## Computed band gaps of selected crystals of space group P-4m2

This table lists the band gaps of 6 crystals of space group P-4m2, calculated with G0W0@PBE in ABINIT. Before the present calculations, each structure was relaxed with PBE+D3(BJ). The mean atomic mass is not a calculated result. It follows directly from the chemical formula.

| crystal | mean atomic mass (u) | band gap (eV) |
|---|---|---|
| HgIBr | 136 | 1.66 |
| CdHgI2Br2 | 121 | 2.38 |
| HgICl | 121 | 1.51 |
| CdHgBr4 | 105 | 3.07 |
| MgHgCl4 | 61 | 4.28 |
| MgCl2 | 32 | 7.89 |

Crystals with a larger band gap tend to have a lower mean atomic mass, although the relation is not strict. One case that departs from this is HgIBr, whose band gap of 1.66 eV exceeds the 1.51 eV of HgICl, while its mean atomic mass of 136 u is higher than the 121 u of HgICl. Within the table, the band gap is largest for MgCl2, at 7.89 eV, and smallest for HgICl, at 1.51 eV.